Crystals of four elements compared by maximum zone-centre phonon frequency without LO shift and formation energy

Here we have 10 crystals of four elements. For each one, the maximum zone-centre phonon frequency without LO shift and formation energy were calculated with PBEsol in the unnamed code.

```
crystal	structure	max. phonon at Γ, no LO shift (cm⁻¹)	formation energy (eV/atom)
SrCuTeO	Cmcm	575	-1.10
AlGaP2Se8	C2	441	-0.26
Sr2VInS6	Pmm2	450	-1.18
Al5In2Sb2As5	R3m	354	-0.25
BaPdS2O	Cmcm	522	-1.13
YGa2InN4	I-4m2	642	-0.42
TiCuAgW	P4mm	252	0.12
SrTi2PbO6	P4mm	768	-2.81
WMoSi2C4	P3m1	817	0.19
MgSnPbBr6	P312	201	-1.13
```

WMoSi2C4 has the highest formation energy here, 0.19 eV/atom. SrTi2PbO6 has the lowest, −2.81 eV/atom. Put the formation energy next to the maximum zone-centre phonon frequency without LO shift. No clear pattern shows up in this set.